### Table of computed mean nearest-neighbour distance, refractive index and Young's modulus for crystals that contain magnesium

We compute the mean nearest-neighbour distance, refractive index and Young's modulus of 12 crystals that contain magnesium with PBEsol, using VASP, and collect the results in the table below.

| crystal | structure | mean nearest-neighbour distance (Å) | long-wavelength refractive index | Young's modulus (GPa) |
|---|---|---|---|---|
| Mg6TeSO12 | R-3 | 1.863 | 1.812 | 187.49 |
| MgHf2O5 | Cmcm | 2.008 | 1.944 | 175.44 |
| MgHfO3 | R-3 | 2.028 | 1.988 | 201.95 |
| Mg2ZnCdO4 | Pm | 1.990 | 2.014 | 96.34 |
| Na2MgSe2 | Ibam | 2.686 | 2.103 | 27.63 |
| MgZnTe2O8 | P2 | 1.929 | 2.134 | 179.66 |
| MgZnCdS3 | C222_1 | 2.402 | 2.320 | 58.12 |
| MgH2 | Pnma | 1.987 | 2.433 | 85.58 |
| Mg6Se5S | P-62m | 2.670 | 2.550 | 93.15 |
| MgCdTe2 | P-4m2 | 2.793 | 2.641 | 34.01 |
| Mg3Zn2CdTe6 | Cm | 2.694 | 2.689 | 39.72 |
| Mg3Si2GeP3N3 | P31m | 1.954 | 2.736 | 110.75 |

With 201.95 GPa, MgHfO3 reaches the highest Young's modulus of the set. Na2MgSe2 marks the other end with 27.63 GPa. The mean nearest-neighbour distance and the Young's modulus run in opposite directions: where the mean nearest-neighbour distance is larger, the Young's modulus is usually lower. One exception is MgHfO3: its mean nearest-neighbour distance is larger than that of Mg3Si2GeP3N3 (2.028 Å against 1.954 Å), yet its Young's modulus is higher (201.95 GPa against 110.75 GPa). For the 5 entries that contain oxygen, the average Young's modulus comes to 168.18 GPa, while the remaining entries average 64.14 GPa.

These calculations do not show whether all of these crystals can be made, and some of them exist only on paper.